Crystals that contain indium, with calculated shear modulus and Debye temperature

The table below lists the shear modulus and Debye temperature of 16 crystals that contain indium, all calculated with MACE-MPA-0+D3(BJ) in MACE.

| crystal | structure | shear modulus (GPa) | elastic Debye temperature (K) |
|---|---|---|---|
| InAgTeS | C2 | 9.8 | 146.5 |
| NaSrIn3P4 | P-43m | 10.7 | 185.1 |
| AlGaIn2Sb3As | Pm | 21.1 | 213.9 |
| Al3In3Sb4As2 | Cm | 21.4 | 223.5 |
| In4As2PN | I-4 | 26.2 | 249.2 |
| In5AsP4 | I-4m2 | 26.7 | 262.7 |
| Al2Ga5InSb2P6 | Pm | 28.2 | 300.4 |
| Ga5InAs5P | Cm | 32.7 | 293.5 |
| Al3Ga2InAs5P | Cm | 34.0 | 324.3 |
| In4PN3 | P-43m | 36.3 | 309.6 |
| YAl2Ga2InN6 | P1 | 72.2 | 527.9 |
| Y2AlGaIn2N6 | Pm | 74.1 | 480.3 |
| Zn2Al2GaInO8 | C2/m | 78.7 | 570.5 |
| YSc2In3N6 | C2/m | 116.5 | 592.4 |
| Al3Ga5In2N10 | Pm | 123.0 | 658.9 |
| YSc7In4N12 | I4mm | 128.2 | 668.4 |

Crystals with a higher Debye temperature tend to have a higher shear modulus as well, although the trend is not without exceptions. A case that does not fit is the comparison of Al2Ga5InSb2P6 (Debye temperature 300.4 K, shear modulus 28.2 GPa) with Ga5InAs5P (Debye temperature 293.5 K, shear modulus 32.7 GPa), where the higher Debye temperature is accompanied by a lower shear modulus. The highest shear modulus in the table belongs to YSc7In4N12 (128.2 GPa), and the lowest to InAgTeS (9.8 GPa).